### Results for sheets that contain sulfur: ionisation energy, band gap and electron affinity

The following table gives the ionisation energy, band gap and electron affinity of 7 sheets that contain sulfur, as calculated in SIESTA with optB88-vdW. All calculations used structures that had been relaxed beforehand with PBE+D3(BJ).

\begin{tabular}{lrrrr}
\hline
crystal & form & ionisation energy (eV) & band gap (eV) & electron affinity (eV) \\
\hline
GaS & 4 layers & 5.84 & 1.84 & 4.0 \\
SnS2 & 2 layers & 6.83 & 1.44 & 5.4 \\
SnP2S6 & single layer & 6.15 & 1.24 & 4.9 \\
MoSeS & 2 layers & 5.37 & 1.10 & 4.3 \\
Zr3HfS8 & single layer & 6.44 & 1.06 & 5.4 \\
HfS3 & 2 layers & 5.97 & 1.04 & 4.9 \\
ZrSnS4 & single layer & 6.57 & 0.18 & 6.4 \\
\hline
\end{tabular}

The ionisation energy and the electron affinity mostly move in the same direction. A crystal with a higher ionisation energy usually also has a larger electron affinity. Comparing GaS with MoSeS shows an exception. The ionisation energy of GaS is higher (5.84 eV against 5.37 eV), while its electron affinity is smaller (4.0 eV against 4.3 eV).